## Results for crystals that contain sodium: static permittivity and shear modulus

The table below lists the static permittivity and shear modulus of 11 crystals that contain sodium, as they were calculated with PBE in VASP.

```
crystal         structure  static relative permittivity  shear modulus (GPa)
NaLiNb2O6              R3                          36.3                35.11
Na2LiAlF6           Fm-3m                          26.9                33.51
NaScPBr               R3m                          16.5                19.27
BaNa2MgPNO8            P3                          11.5                38.58
Cs2Na2TeS          P2_1/m                          10.1                 8.28
NaCu3SO               R3m                           7.8                 4.63
Na2S         antifluorite                           7.0                18.05
Na4BrCl3           I4/mmm                           7.0                13.60
RbNaTiF6            F-43m                           5.9                15.48
Na3AgI4             P-43m                           4.8                 2.73
Na3LiBr4            P-43m                           4.2                 3.48
```

Where the static permittivity was higher, the shear modulus was mostly higher too. One exception was NaCu3SO: its static permittivity was higher than that of RbNaTiF6 (7.8 against 5.9), yet its shear modulus, 4.63 GPa, was lower than the 15.48 GPa of RbNaTiF6. Crystals that contain oxygen, of which there were 3, had a mean shear modulus of 26.11 GPa, compared with 14.30 GPa for all others.